The table lists band gap and formation energy for 6 crystals of space group C2. All values were calculated with PBE in VASP 6.6.1. PBE usually gives band gaps smaller than those measured. Calculations like these leave open whether all of the crystals can be made. Some of them are only known on paper.

\begin{tabular}{lrr}
\hline
crystal & band gap (eV) & formation energy (eV/atom) \\
\hline
Al8Cu3Rh & 0.000 & -0.2979 \\
Hf2Nb4B3C2 & 0.000 & -0.6370 \\
Mg3ZnGe4O12 & 2.253 & -1.9994 \\
MgZn3Ge4O12 & 2.362 & -1.6993 \\
Ca2WMoO8 & 3.238 & -2.5700 \\
Zr2GeO6 & 4.484 & -2.6937 \\
\hline
\end{tabular}

Where the formation energy is higher, the band gap is usually smaller. Compare MgZn3Ge4O12 (formation energy −1.6993 eV/atom, band gap 2.362 eV) with Mg3ZnGe4O12 (formation energy −1.9994 eV/atom, band gap 2.253 eV). MgZn3Ge4O12 has the higher formation energy, yet the larger band gap. The mean band gap is 3.033 eV for the 3 crystals that contain germanium and 1.079 eV for all others.